**Calculated mean nearest-neighbour distance, ionisation energy and surface energy for films that contain oxygen**

This entry collects the mean nearest-neighbour distance, ionisation energy and surface energy of 7 films that contain oxygen. All values come from PBEsol calculations run in SIESTA.

```
crystal       crystal structure    film  mean nearest-neighbour distance (Å)  ionisation energy (eV)  surface energy (J/m²)
TiSiO4(100)                Cmmm   6.3 Å                               1.7594                   7.855                  0.719
LaNbO4(001)              I4_1/a  14.7 Å                               1.9638                   6.713                  0.790
ZnO(001)              rock salt   6.4 Å                               2.1119                   5.099                  1.023
HfO2(100)              I4_1/amd   8.0 Å                               1.9816                   6.654                  1.129
La2O3(10-11)              P-3m1  11.8 Å                               2.2862                   1.806                  1.466
SnO2(001)                rutile   9.6 Å                               2.0337                   6.488                  1.937
MgZn3O4(010)               Amm2  11.7 Å                               1.9213                   5.634                  3.045
```

As a rule, though with exceptions, a crystal whose mean nearest-neighbour distance is larger has a lower ionisation energy. Compare HfO2(100) with MgZn3O4(010). The former has the larger mean nearest-neighbour distance, 1.9816 Å against 1.9213 Å, but its ionisation energy is higher, 6.654 eV against 5.634 eV. No crystal here exceeds La2O3(10-11) in mean nearest-neighbour distance, and none falls below TiSiO4(100), whose value of 1.7594 Å compares with 2.2862 Å for La2O3(10-11).